Here we compare 12 point defects in crystals that contain fluorine by their gap between filled and empty levels and change in volume per atom. All values come from calculations with r2SCAN in the unnamed plane-wave code.

| crystal | crystal structure | defect | gap between filled and empty levels (eV) | change in volume (%) |
|---|---|---|---|---|
| CaF2 | fluorite | 25% K | 0.000 | 7.733 |
| SrCuSeF | P4/nmm | 12.5% Na | 0.000 | -0.126 |
| GaInF6 | R-3 | Si-doped, cell of 32 atoms | 0.000 | -0.976 |
| BaZnAsF | P4/nmm | 25% Te | 0.000 | 4.189 |
| KCaCO3F | P-6m2 | Ba-doped, cell of 28 atoms | 0.000 | 2.501 |
| Ca3PbF8 | P4/mmm | Au-doped, cell of 48 atoms | 0.000 | -1.393 |
| Cs2YAgF6 | Fm-3m | Au-doped, cell of 40 atoms | 2.431 | 0.744 |
| ZnSnF6 | R-3 | Pb-doped, cell of 32 atoms | 3.435 | 1.036 |
| HfNF | half-Heusler | Zr-doped, cell of 48 atoms | 4.203 | 0.136 |
| LaLuF6 | P2/m | In-doped, cell of 32 atoms | 6.095 | -3.200 |
| KMgF3 | cubic perovskite | Zn-doped, cell of 40 atoms | 7.360 | 0.645 |
| LiF | rock salt | Cl-doped, cell of 54 atoms | 8.941 | 4.503 |

Knowing the change in volume per atom of a crystal in this table tells us little about its gap between filled and empty levels.